# Table of density of states near the Fermi level and Fermi velocity for crystals of the Cu3Au type

Listed here are 18 crystals of the Cu3Au type together with their density of states near the Fermi level and Fermi velocity, which were obtained from LDA (VWN) calculations in FLEUR. Prior to computing the properties, each structure was relaxed with PBEsol. Mean atomic masses were obtained from the formulas and are not outputs of the calculations.

| crystal | DOS within 0.2 eV of the Fermi level (states/eV per atom) | mean atomic mass (u) | mean Fermi velocity (×10⁵ m/s) |
|---|---|---|---|
| Ag3Au | 0.3 | 130 | 10.744 |
| TaCd3 | 0.4 | 130 | 5.419 |
| NbCd3 | 0.4 | 108 | 4.867 |
| Cd3Ni | 0.4 | 99 | 8.523 |
| Mg3Ni | 0.4 | 33 | 7.504 |
| VZn3 | 0.5 | 62 | 3.734 |
| NiHg3 | 0.5 | 165 | 6.889 |
| TiZn3 | 0.8 | 61 | 3.555 |
| Ir3Mo | 0.8 | 168 | 4.688 |
| MnPt3 | 0.9 | 160 | 3.851 |
| Fe3Ge | 0.9 | 60 | 2.162 |
| LiPd3 | 0.9 | 82 | 3.277 |
| Fe3Sn | 0.9 | 72 | 2.168 |
| PtRu3 | 1.0 | 125 | 5.907 |
| Fe3Si | 1.1 | 49 | 1.849 |
| Fe3W | 1.3 | 88 | 2.737 |
| Zr3Hf | 1.4 | 113 | 4.658 |
| TiAg3 | 1.5 | 93 | 2.339 |

- The lowest Fermi velocity is found for Fe3Si (1.849 ×10⁵ m/s), the highest Fermi velocity for Ag3Au (10.744 ×10⁵ m/s).
- Moving to entries with a higher Fermi velocity, one usually finds that the density of states near the Fermi level is lower.
- One deviation concerns PtRu3 and VZn3, where the Fermi velocity is higher for PtRu3 (5.907 ×10⁵ m/s, compared with 3.734 ×10⁵ m/s for VZn3) but the density of states near the Fermi level of PtRu3 (1.0 states/eV per atom) is higher than that of VZn3 (0.5 states/eV per atom).
- A similar Fermi velocity does not guarantee a similar density of states near the Fermi level: Ir3Mo and Zr3Hf have 4.688 ×10⁵ m/s and 4.658 ×10⁵ m/s, respectively, but 0.8 states/eV per atom and 1.4 states/eV per atom.
- The 3 crystals that contain nickel have a mean Fermi velocity of 7.639 ×10⁵ m/s, compared with 4.130 ×10⁵ m/s for the rest.